**Table of distance to the site's neighbours and change in volume per atom: aluminium-doped crystals**

The distance to the site's neighbours and change in volume per atom of 8 aluminium-doped crystals were computed in the unnamed code at the r2SCAN level and are listed here.

| crystal | crystal structure | defect | mean distance to neighbours (Å) | change in volume (%) |
|---|---|---|---|---|
| NiCu2SnSe4 | I-4 | Al-doped, cell of 32 atoms | 2.4163 | -1.643 |
| NiSi | P2_13 | Al-doped, cell of 32 atoms | 2.4550 | 0.214 |
| ZnF2 | rutile | Al-doped, cell of 48 atoms | 1.8307 | 0.250 |
| Ga2Mo2C | P6_3/mmc | Al-doped, cell of 40 atoms | 2.8886 | -0.063 |
| WSiC2 | R3m | Al-doped, cell of 28 atoms | 2.0316 | 1.193 |
| ZnGeSb2 | I-42d | Al-doped, cell of 32 atoms | 2.6887 | 1.341 |
| MnGaGe | P4/nmm | Al-doped, cell of 24 atoms | 2.6673 | -5.582 |
| ZnSnO3 | R3c | Al-doped, cell of 40 atoms | 1.9566 | -2.133 |

Across the table, the change in volume per atom says little about the distance to the site's neighbours.